Calculated electron affinity and surface energy of films that contain boron

Listed are 17 films that contain boron together with their electron affinity and surface energy. The numbers come from calculations with r2SCAN, run in the unnamed code.

| crystal | crystal structure | film | electron affinity (eV) | surface energy (J/m²) |
|---|---|---|---|---|
| CuBSe2(110) | I-42d | 3.7 Å | 3.68 | 0.215 |
| InBSbN(11-20) | R3m | 3.6 Å | 3.25 | 0.420 |
| AlGaBAs3(11-20) | P3m1 | 3.8 Å | 3.81 | 0.481 |
| GaBSb2(11-20) | R3m | 6.0 Å | 4.08 | 0.502 |
| InB3Sb2P2(11-20) | R3m | 3.7 Å | 3.98 | 0.523 |
| InAg2BS4(100) | I-4 | 8.3 Å | 4.30 | 0.700 |
| AlBP2(100) | C2/m | 5.9 Å | 4.83 | 0.717 |
| GaAg2BS4(100) | I-4 | 13.7 Å | 4.41 | 0.725 |
| LaBC(100) | I4mm | 8.0 Å | 1.34 | 0.832 |
| AlCu2BS4(100) | I-4 | 7.6 Å | 4.23 | 1.222 |
| CaPdBN(100) | P4/nmm | 9.3 Å | 2.98 | 1.338 |
| BSbO4(110) | I4_1/amd | 6.7 Å | 6.36 | 1.377 |
| TaBO4(100) | I4_1/amd | 9.3 Å | 4.14 | 1.454 |
| BAs(110) | zinc blende | 15.3 Å | 4.75 | 1.600 |
| LiGeBO4(100) | I-4 | 11.3 Å | 3.26 | 1.686 |
| BP(11-20) | wurtzite | 9.5 Å | 4.29 | 1.729 |
| BN(10-10) | wurtzite | 8.8 Å | 2.25 | 2.147 |

- Of all entries, BN(10-10) has the highest surface energy (2.147 J/m²) and CuBSe2(110) has the lowest surface energy (0.215 J/m²).
- The electron affinity does not appear to depend in any clear way on the surface energy for these crystals.
- For the 3 entries that contain indium, the surface energy averages 0.548 J/m². For all other entries the average is 1.145 J/m².